Shown below are 13 point defects in crystals that contain tin with their outward shift of the neighbours and density of states near the Fermi level. All values were calculated with PBE using VASP.

| crystal | crystal structure | defect | mean outward shift of neighbours (Å) | DOS within 0.4 eV of the Fermi level (states/eV per atom) |
|---|---|---|---|---|
| Si5Ge2SnC4 | Cm | Si-on-C antisite (site 2 of 4), cell of 24 atoms | 0.283 | 0.2 |
| Si3Ge4Sn | R3m | Ge vacancy (site 4 of 4), cell of 31 atoms | -0.341 | 0.2 |
| ZrSnSe4 | Imma | Se vacancy (next to 2 Sn and 1 Zr), cell of 23 atoms | 0.321 | 0.2 |
| SiGeSn2 | P3m1 | Sn vacancy (next to 1 Ge and 3 Sn), cell of 35 atoms | -0.553 | 0.3 |
| KInSn | half-Heusler | Sn vacancy, cell of 23 atoms | -0.004 | 0.3 |
| AgSnSe2 | R-3m | Se-on-Sn antisite, cell of 28 atoms | -0.065 | 0.3 |
| GeSn | zinc blende | Sn vacancy, cell of 31 atoms | -0.512 | 0.3 |
| InAg9SnSb | P4mm | Ag vacancy (next to 8 Ag and 4 Sb), cell of 23 atoms | -0.032 | 0.4 |
| NbSnS2 | P6_3/mmc | Sn-on-Nb antisite, cell of 32 atoms | 0.109 | 0.4 |
| Hf2SnC | P6_3/mmc | C vacancy, cell of 31 atoms | 0.059 | 0.4 |
| InAuPd3Sn | P3m1 | In vacancy, cell of 35 atoms | -0.048 | 0.4 |
| IrSn | NiAs type | Ir vacancy, cell of 35 atoms | -0.028 | 0.5 |
| Ni3Sn2PCl | R3m | Cl vacancy, cell of 27 atoms | -0.119 | 0.5 |

Among these crystals, the outward shift of the neighbours is largest for the Se vacancy in ZrSnSe4 and smallest for the Sn vacancy in SiGeSn2, at 0.321 Å and -0.553 Å respectively. In this table, the outward shift of the neighbours and the density of states near the Fermi level show no clear relation to each other. A mean outward shift of the neighbours of -0.281 Å is found for the 4 crystals that contain germanium, against 0.021 Å for all other entries.